Table of point defects in crystals that contain bromine with outward shift of the neighbours, maximum shift of a host atom and defect formation energy

15 point defects in crystals that contain bromine, each with its outward shift of the neighbours, maximum shift of a host atom and defect formation energy. The numbers come from my r2SCAN calculations in the unnamed plane-wave code.

| crystal | crystal structure | defect | mean outward shift of neighbours (Å) | max. shift of a host atom (Å) | defect formation energy (eV) |
|---|---|---|---|---|---|
| Ca2CuBr2O2 | – | Ca vacancy, sheet, cell of 27 atoms | 0.180 | 0.2 | 6.6 |
| LiBr | rock salt | Br vacancy, cell of 53 atoms | -0.052 | 0.1 | 4.6 |
| Na2BrF | R-3m | Na vacancy, cell of 51 atoms | 0.329 | 0.3 | 3.8 |
| Na3Li3CdBr8 | C2/m | Cd-on-Na antisite (site 1 of 2), cell of 30 atoms | 0.074 | 0.1 | 3.6 |
| CuAgBr2 | P-4m2 | Ag-on-Cu antisite, cell of 32 atoms | 0.235 | 0.2 | -0.2 |
| CsVBr3 | P6_3/mmc | V vacancy, cell of 29 atoms | 0.272 | 0.4 | 1.6 |
| Rb2SnBr3Cl3 | Fmm2 | Sn vacancy, cell of 35 atoms | -0.330 | 2.0 | 5.9 |
| Cs2InAgBr3Cl3 | Fmm2 | Cl vacancy (4-fold site), cell of 29 atoms | 0.181 | 0.2 | 2.7 |
| Cs2SnI5Br | I4mm | Cs vacancy, cell of 35 atoms | 0.056 | 0.2 | 4.8 |
| Li5BrCl4 | I4/mmm | Li vacancy (next to 6 Cl), cell of 49 atoms | 0.103 | 0.1 | 5.1 |
| TiPBr | – | P-on-Ti antisite, sheet, cell of 36 atoms | 0.027 | 0.1 | 2.2 |
| MoPBr | – | P-on-Br antisite, sheet, cell of 36 atoms | 0.067 | 0.1 | 0.1 |
| RbAuIBr2 | P-1 | Au-on-I antisite, cell of 30 atoms | -0.359 | 1.0 | 1.5 |
| K2BrClO6 | R3m | Cl vacancy, cell of 69 atoms | -0.412 | 1.2 | 1.6 |
| K2AuBr4 | P4/mmm | Au vacancy, cell of 27 atoms | 0.400 | 0.4 | 0.4 |

Of all entries, the Ca vacancy in Ca2CuBr2O2 has the highest defect formation energy (6.6 eV) and the Ag-on-Cu antisite in CuAgBr2 the lowest (-0.2 eV). I find no clear relation between the outward shift of the neighbours and the defect formation energy in this table.

All defects here are neutral. Their energies refer to exchange of atoms with the pure elements.